The following values of the longitudinal speed of sound and elastic constant C12 refer to 8 crystals of two elements and were obtained from revPBE+D3(BJ) calculations performed with CP2K 2026.2.

```json
[
  {"crystal": "CdTe (zinc blende)", "longitudinal speed of sound (km/s)": 3.2, "C12 (GPa)": 39},
  {"crystal": "AlSb (wurtzite)", "longitudinal speed of sound (km/s)": 4.8, "C12 (GPa)": 40},
  {"crystal": "LuB2 (P6/mmm)", "longitudinal speed of sound (km/s)": 6.6, "C12 (GPa)": 42},
  {"crystal": "GaAs (zinc blende)", "longitudinal speed of sound (km/s)": 5.0, "C12 (GPa)": 51},
  {"crystal": "AgSe3 (Im-3m)", "longitudinal speed of sound (km/s)": 4.1, "C12 (GPa)": 55},
  {"crystal": "MgO (rock salt)", "longitudinal speed of sound (km/s)": 9.7, "C12 (GPa)": 79},
  {"crystal": "ZnO (wurtzite)", "longitudinal speed of sound (km/s)": 5.7, "C12 (GPa)": 114},
  {"crystal": "BN (wurtzite)", "longitudinal speed of sound (km/s)": 16.2, "C12 (GPa)": 131}
]
```

With 16.2 km/s, BN shows the highest longitudinal speed of sound of the set, while CdTe, with 3.2 km/s, shows the lowest. Taken as a whole, the data suggest that a higher elastic constant C12 is usually accompanied by a higher longitudinal speed of sound. The tendency does not hold for AgSe3 and LuB2. With an elastic constant C12 of 55 GPa, AgSe3 exceeds LuB2 (42 GPa) in this respect, but its longitudinal speed of sound of 4.1 km/s is lower than that of LuB2, which is 6.6 km/s.